# Crystals that contain phosphorus and their calculated band gap, volume per atom and density

The following table covers 13 crystals that contain phosphorus. Their band gap, volume per atom and density are not measured values but results of revTPSS calculations that I carried out with VASP 6.6.1. I obtained the mean atomic mass from the formula, not from the calculations. Not all of these crystals are necessarily possible to make, and calculations of this kind do not settle the question. Some exist only on paper.

```json
[
  {"crystal": "MoP (WC type)", "band gap (eV)": 0.00, "volume per atom (Å³)": 14.23, "density (g/cm³)": 7.4, "mean atomic mass (u)": 63},
  {"crystal": "SiGe5P8 (Pm)", "band gap (eV)": 0.00, "volume per atom (Å³)": 22.80, "density (g/cm³)": 3.3, "mean atomic mass (u)": 46},
  {"crystal": "LaP (rock salt)", "band gap (eV)": 0.00, "volume per atom (Å³)": 27.46, "density (g/cm³)": 5.1, "mean atomic mass (u)": 85},
  {"crystal": "B4BiP3 (Amm2)", "band gap (eV)": 0.00, "volume per atom (Å³)": 13.61, "density (g/cm³)": 5.3, "mean atomic mass (u)": 43},
  {"crystal": "AlIn4SbAs5P (Cm)", "band gap (eV)": 0.20, "volume per atom (Å³)": 27.71, "density (g/cm³)": 5.1, "mean atomic mass (u)": 84},
  {"crystal": "In2AsP (P3m1)", "band gap (eV)": 0.22, "volume per atom (Å³)": 27.20, "density (g/cm³)": 5.1, "mean atomic mass (u)": 84},
  {"crystal": "B4SbP3 (Amm2)", "band gap (eV)": 0.25, "volume per atom (Å³)": 13.13, "density (g/cm³)": 4.1, "mean atomic mass (u)": 32},
  {"crystal": "AlGaIn4As5P (Cm)", "band gap (eV)": 0.28, "volume per atom (Å³)": 26.12, "density (g/cm³)": 5.1, "mean atomic mass (u)": 80},
  {"crystal": "B4AsP3 (Amm2)", "band gap (eV)": 1.01, "volume per atom (Å³)": 12.12, "density (g/cm³)": 3.6, "mean atomic mass (u)": 26},
  {"crystal": "Al4AsP3 (Amm2)", "band gap (eV)": 1.33, "volume per atom (Å³)": 21.16, "density (g/cm³)": 2.7, "mean atomic mass (u)": 34},
  {"crystal": "Al2In2AsP3 (Amm2)", "band gap (eV)": 1.37, "volume per atom (Å³)": 23.64, "density (g/cm³)": 4.0, "mean atomic mass (u)": 56},
  {"crystal": "Al3In2As3P2 (Imm2)", "band gap (eV)": 1.41, "volume per atom (Å³)": 23.99, "density (g/cm³)": 4.1, "mean atomic mass (u)": 60},
  {"crystal": "Al2AsP (P3m1)", "band gap (eV)": 1.79, "volume per atom (Å³)": 21.75, "density (g/cm³)": 3.1, "mean atomic mass (u)": 40}
]
```

Among these crystals, the volume per atom reaches its maximum of 27.71 Å³ for AlIn4SbAs5P and its minimum of 12.12 Å³ for B4AsP3. Crystals with a larger volume per atom mostly have a higher mean atomic mass as well. The tendency does not hold for SiGe5P8 and MoP. The volume per atom is 22.80 Å³ for SiGe5P8 and 14.23 Å³ for MoP, so it is larger for SiGe5P8, whereas the mean atomic mass of SiGe5P8 (46 u) is lower than that of MoP (63 u). Al4AsP3 and B4BiP3 form another exception. In my results the volume per atom of Al4AsP3 is 21.16 Å³ and that of B4BiP3 is 13.61 Å³, making it the larger volume per atom of the two. The mean atomic mass of Al4AsP3, however, is 34 u, which is lower than the 43 u found for B4BiP3. The mean volume per atom is 12.95 Å³ for the 3 crystals that contain boron and 23.61 Å³ for the others.